The table below lists the static permittivity and volume per atom of 9 crystals that contain aluminium, calculated with LDA in VASP.

```
crystal	static relative permittivity	volume per atom (Å³)
LaScAlBiO6 (R3)	41.1	11.732
MgZrAlIr (F-43m)	36.9	16.037
ScAlN2 (R-3m)	30.6	9.543
LaAlO3 (R-3c)	25.2	10.537
Sc2AlGaO6 (P-6m2)	21.3	10.400
AlBN2 (P3m1)	10.0	8.051
VAlO4 (Cmcm)	9.0	10.487
AlB2N3 (P6_3mc)	8.8	7.255
NaAlO2 (R-3m)	7.8	9.161
```

Looking down the columns, the crystals with the larger volume per atom usually also have the higher static permittivity. Compare VAlO4 and ScAlN2: the volume per atom is larger for VAlO4 (10.487 Å³, against 9.543 Å³), but the static permittivity is lower (9.0, against 30.6). With volumes per atom of 10.537 Å³ and 10.487 Å³, LaAlO3 and VAlO4 hardly differ in this respect. In static permittivity, though, they are clearly apart: 25.2 for LaAlO3 and 9.0 for VAlO4.